Results for point defects in crystals that contain thorium: outward shift of the neighbours, defect formation energy and gap between filled and empty levels

For each of 10 point defects in crystals that contain thorium, the workflow calculated the outward shift of the neighbours, defect formation energy and gap between filled and empty levels with PBEsol, using the unnamed plane-wave code. The results are collected in the following table.

```
crystal   crystal structure                               defect  mean outward shift of neighbours (Å)  defect formation energy (eV)  gap between filled and empty levels (eV)
ThCl4              I4_1/amd         Th vacancy, cell of 29 atoms                                  0.26                           1.1                                     1.549
ThHf2O6               P-31m          O vacancy, cell of 26 atoms                                  0.02                           6.8                                     1.038
ThSeO                P4/nmm          O vacancy, cell of 23 atoms                                  0.05                           6.1                                     0.377
ThCs2Cl6              P-3m1         Cl vacancy, cell of 26 atoms                                  0.10                           4.4                                     0.353
ThNa2F6               P-62m  Th-on-Na antisite, cell of 27 atoms                                  0.20                           4.1                                     0.288
ThSO                 P4/nmm          O vacancy, cell of 23 atoms                                  0.06                           5.9                                     0.221
Th2CeO6                Immm         Th vacancy, cell of 35 atoms                                  0.15                          18.5                                     0.000
Th2SeN2              I4/mmm          N vacancy, cell of 24 atoms                                  0.09                           4.0                                     0.000
ThRbCuS3               Cmcm         Cu vacancy, cell of 35 atoms                                  0.21                           1.6                                     0.000
ThSiO4             I4_1/amd         Th vacancy, cell of 35 atoms                                  0.12                          19.3                                     0.000
```

Sorting the table by defect formation energy does not bring the gap between filled and empty levels into any recognisable order.

The workflow considers neutral defects only, with energies for atoms taken from or given to the pure elements.